Gap between filled and empty levels and maximum atomic spin moment in a set of point defects in crystals that contain oxygen

Below are the gap between filled and empty levels and maximum atomic spin moment of 7 point defects in crystals that contain oxygen. They were calculated with r2SCAN. The program was VASP 6.6.1.

\begin{tabular}{lrrrr}
\hline
crystal & crystal structure & defect & gap between filled and empty levels (eV) & max. spin moment of an atom (μB) \\
\hline
LaYNb2O8 & C2 & Nb vacancy (site 2 of 2), cell of 23 atoms & 1.03 & 0.383 \\
ZrHfO4 & Pc & 6.25\% N & 1.19 & 0.510 \\
ThTi2O6 & C2/c & 25\% In & 0.55 & 0.411 \\
YAlO3 & R32 & 2.38\% N & 1.52 & 0.528 \\
NiP2O6 & C2/c & Ni vacancy (site 2 of 2), cell of 35 atoms & 0.21 & 1.922 \\
Y2TaNbO8 & C2 & Y vacancy (site 2 of 2), cell of 23 atoms & 0.22 & 0.576 \\
SrHfO3 & Pnma & Sr vacancy, cell of 39 atoms & 0.00 & 0.172 \\
\hline
\end{tabular}

Among these crystals, the maximum atomic spin moment is largest for the Ni vacancy in NiP2O6 (1.922 μB). It is smallest for the Sr vacancy in SrHfO3 (0.172 μB). In this table, the maximum atomic spin moment and the gap between filled and empty levels show no clear relation.